### Calculated values of elastic constant C12, maximum zone-centre phonon frequency without LO shift and transverse speed of sound: crystals that contain hafnium

The table lists the elastic constant C12, maximum zone-centre phonon frequency without LO shift and transverse speed of sound of 10 crystals that contain hafnium, calculated with SevenNet-0 in SevenNet.

| crystal | structure | C12 (GPa) | max. phonon at Γ, no LO shift (cm⁻¹) | transverse speed of sound (km/s) |
|---|---|---|---|---|
| ZrHfVO6 | P3m1 | 165 | 595 | 3.322 |
| HfVW2N2 | P4mm | 275 | 738 | 2.559 |
| Hf2V | P-6m2 | 99 | 130 | 1.332 |
| HfTaVN3 | P-6 | 198 | 575 | 2.230 |
| HfCu2Si2 | I4/mmm | 135 | 550 | 2.031 |
| HfWN | P31m | 211 | 534 | 2.163 |
| HfTi3CN3 | P4mm | 270 | 604 | 4.346 |
| Hf3Ge3N8 | R3 | 118 | 766 | 2.310 |
| HfRhSi | P-62m | 148 | 338 | 2.005 |
| Lu2Hf2O7 | Fd-3m | 104 | 802 | 3.120 |

- In terms of transverse speed of sound, HfTi3CN3 comes top with 4.346 km/s and Hf2V bottom with 1.332 km/s.
- The transverse speed of sound and the maximum zone-centre phonon frequency without LO shift tend to go up and down together across the table.
- Compare Hf3Ge3N8 and ZrHfVO6: the maximum zone-centre phonon frequency without LO shift is higher for Hf3Ge3N8 (766 cm⁻¹ as opposed to 595 cm⁻¹), yet the transverse speed of sound of Hf3Ge3N8 is lower, at 2.310 km/s against 3.322 km/s.